The table below collects the calculated volume per atom, maximum zone-centre phonon frequency without LO shift and minimum optical phonon frequency of 7 crystals of space group Pm that contain sulfur, obtained with PBEsol in VASP 6.6.1.

```
crystal,volume per atom (Å³),"max. phonon at Γ, no LO shift (cm⁻¹)",min. optical phonon at Γ (cm⁻¹)
Hg4Se3S,28.1,245.6,17.33
Cd4TeSeS2,27.8,267.6,23.77
Pb4SeS3,26.5,114.8,33.39
Cd4SeS3,25.6,289.1,37.94
ZnSnS2,22.8,294.2,74.47
Mg2ZnCdS4,22.2,360.4,52.42
GeSnS2,21.2,268.2,37.49
```

Crystals with a higher minimum optical phonon frequency mostly have a smaller volume per atom. One exception is ZnSnS2: its minimum optical phonon frequency is higher than that of GeSnS2 (74.47 cm⁻¹ against 37.49 cm⁻¹), yet its volume per atom, 22.8 Å³, is larger than that of GeSnS2, 21.2 Å³. The 4 crystals that contain selenium have a mean volume per atom of 27.0 Å³, the others one of 22.1 Å³. Across the table, the volume per atom is largest for Hg4Se3S (28.1 Å³) and smallest for GeSnS2 (21.2 Å³).